The table lists gap between filled and empty levels and maximum atomic spin moment for 10 point defects in crystals that contain silicon, calculated with revPBE in SIESTA 5.4.2. Relaxation of the structures had been done separately with PBEsol.

\begin{tabular}{lrrrr}
\hline
crystal & crystal structure & defect & gap between filled and empty levels (eV) & max. spin moment of an atom (μB) \\
\hline
SiGe2Sn3N8 & Pm & In-doped, cell of 28 atoms & 0.000 & 0.24 \\
Si3N4 & P6\_3/m & C-doped, cell of 28 atoms & 0.460 & 0.54 \\
Mg2SiGeO6 & R3 & Mg-on-Ge antisite, cell of 40 atoms & 0.000 & 0.18 \\
Si5GeN8 & I-4 & Si vacancy (site 2 of 2), cell of 27 atoms & 0.000 & 0.54 \\
Ca3SiO5 & R3m & Ca vacancy (site 1 of 3), cell of 26 atoms & 0.000 & 0.51 \\
SiO2 & P4\_12\_12 & H interstitial, cell of 25 atoms & 4.081 & 0.89 \\
Si2SnO6 & C2 & P-doped, cell of 36 atoms & 1.412 & 0.74 \\
Si2N2O & Cmc2\_1 & F-doped, cell of 30 atoms & 0.309 & 0.23 \\
SiSn & P3m1 & Si vacancy (site 2 of 3), cell of 23 atoms & 0.000 & 0.00 \\
Si2GeN4 & Pm & C-doped, cell of 28 atoms & 0.542 & 0.70 \\
\hline
\end{tabular}

Where the gap between filled and empty levels is larger, the maximum atomic spin moment is usually larger too. The tendency does not hold for F-doped Si2N2O compared with the Si vacancy in Si5GeN8. With gap between filled and empty levels values of 0.309 eV and 0.000 eV, their maximum atomic spin moments are 0.23 μB and 0.54 μB, so the maximum atomic spin moment of F-doped Si2N2O is smaller.